We calculated the volume per atom and formation energy of 10 crystals of space group Pm with PBEsol. The runs were done in VASP. The table shows the results.

```
crystal       volume per atom (Å³)  formation energy (eV/atom)
Mo4SiGe7                    15.300                      −0.271
Ge4TeSeS2                   22.449                      −0.199
Zr2Hf4C5N                   12.249                      −1.196
KInH2S2                     20.137                      −0.453
Al5Co3                      12.566                      −0.320
MnCoNi2B4                    7.753                      −0.422
Mg8Cd2TeSeS8                24.277                      −1.154
Fe3Ni5                      10.697                      −0.001
Cd3Pd3As2                   18.242                      −0.221
HfSi3Ge2C2                  15.912                       0.104
```

Knowing the formation energy does not help to predict the volume per atom in this set.